**Computed minimum direct gap, ionisation energy and electron affinity of films that contain antimony**

Tabulated are calculated minimum direct gap, ionisation energy and electron affinity (LDA, GPAW) for 20 films that contain antimony. All crystal structures had been relaxed with PBEsol prior to these calculations.

```
crystal              crystal structure                     film  minimum direct gap (eV)  ionisation energy (eV)  electron affinity (eV)
Bi3SbTe4Se2(010)                    Cm                    8.6 Å                     0.53                    4.70                    4.30
Ga4SbAsN2(11-20)                     –   7 Å, Sb at the surface                     0.53                    4.92                    4.40
GaInSbN(11-20)                     R3m                    3.9 Å                     1.71                    5.14                    3.58
Ga3SbAsP(11-20)                   P3m1                    8.1 Å                     1.16                    5.08                    4.27
LiSbBr2F2(100)                  Pmn2_1                    7.8 Å                     3.05                    6.91                    3.86
Al2GaSbAs2(11-20)                 P3m1                    8.3 Å                     1.16                    5.21                    4.38
AlGaSbAs(11-20)                      –   8 Å, Sb at the surface                     0.90                    4.77                    4.33
In2SbAs(010)                        Cm                   20.1 Å                     0.27                    4.71                    4.44
B10Sb2P3N5(11-20)                    –   7 Å, Sb at the surface                     0.73                    4.67                    4.30
AlSb(110)                  zinc blende                    4.4 Å                     1.50                    5.33                    3.98
GaIn2Sb3(100)                    I-4m2                    9.0 Å                     0.49                    4.57                    4.08
GaInSbP(11-20)                     R3m                    4.2 Å                     1.57                    5.30                    3.97
Ga2In2SbAsN2(11-20)                  –   7 Å, Sb at the surface                     0.44                    4.61                    4.44
Bi2Sb2Te3Se3(010)                 C2/m                    4.2 Å                     1.24                    4.67                    3.44
AlGaSbP(11-20)                    P3m1                    4.1 Å                     1.64                    5.65                    4.12
In5Sb2As3(110)                       –  11 Å, Sb at the surface                     0.31                    4.67                    4.37
SrSb2O6(10-11)                   P-31m                   10.5 Å                     2.02                    7.18                    5.21
Al2B3SbN6(11-20)                     –   9 Å, Sb at the surface                     3.16                    5.15                    2.15
Ga5Sb3As2(100)                       –   8 Å, As at the surface                     0.70                    4.89                    4.20
GaIn2Sb2As(100)                   Imm2                    8.8 Å                     0.84                    4.69                    3.93
```

Among these crystals, SrSb2O6(10-11) shows the highest ionisation energy and GaIn2Sb3(100) the lowest, with 7.18 eV and 4.57 eV. Where the minimum direct gap is larger, the ionisation energy is usually higher too. Bi2Sb2Te3Se3(010) and Ga4SbAsN2(11-20) run against this trend. The minimum direct gap of Bi2Sb2Te3Se3(010) is larger (1.24 eV against 0.53 eV), but its ionisation energy is lower (4.67 eV against 4.92 eV). The trend also fails for B10Sb2P3N5(11-20) versus In2SbAs(010), where the larger minimum direct gap of B10Sb2P3N5(11-20) (0.73 eV vs. 0.27 eV) is accompanied by a lower ionisation energy (4.67 eV vs. 4.71 eV).